## Computed shear modulus, formation energy and elastic constant C44 for a set of crystals that contain magnesium

The table below lists the shear modulus, formation energy and elastic constant C44 of 12 crystals that contain magnesium, all calculated with r2SCAN in the unnamed plane-wave code.

| crystal | shear modulus (GPa) | formation energy (eV/atom) | C44 (GPa) |
|---|---|---|---|
| Mg4SiGeO8 (F-43m) | 117 | −2.79 | 130.47 |
| Mg4TiSiO8 (F-43m) | 100 | −3.08 | 110.03 |
| Ca3MgO4 (P4/mmm) | 87 | −3.07 | 86.38 |
| MgZnSi2O6 (R3) | 110 | −2.67 | 71.57 |
| MgSc (CsCl type) | 33 | −0.06 | 60.00 |
| Sr3MgO4 (P4/mmm) | 62 | −2.79 | 57.98 |
| MgAu (CsCl type) | 33 | −0.61 | 56.33 |
| Mg5ZnSe6 (P4/mmm) | 46 | −1.30 | 48.47 |
| MgZn2O3 (P6_3mc) | 45 | −2.04 | 43.25 |
| Mg3P2 (P-3m1) | 30 | −0.79 | 32.51 |
| MgZnCdTe3 (P3m1) | 16 | −0.71 | 13.68 |
| MgHgTe2 (R3m) | 14 | −0.62 | 11.60 |

Of the crystals listed, MgSc has the highest formation energy (−0.06 eV/atom), while the lowest formation energy belongs to Mg4TiSiO8 (−3.08 eV/atom). In these crystals, a higher shear modulus generally goes along with a lower formation energy. Comparing MgSc with MgZnCdTe3 shows a departure from the tendency: MgSc has the higher shear modulus (33 GPa versus 16 GPa) but the higher formation energy (−0.06 eV/atom versus −0.71 eV/atom).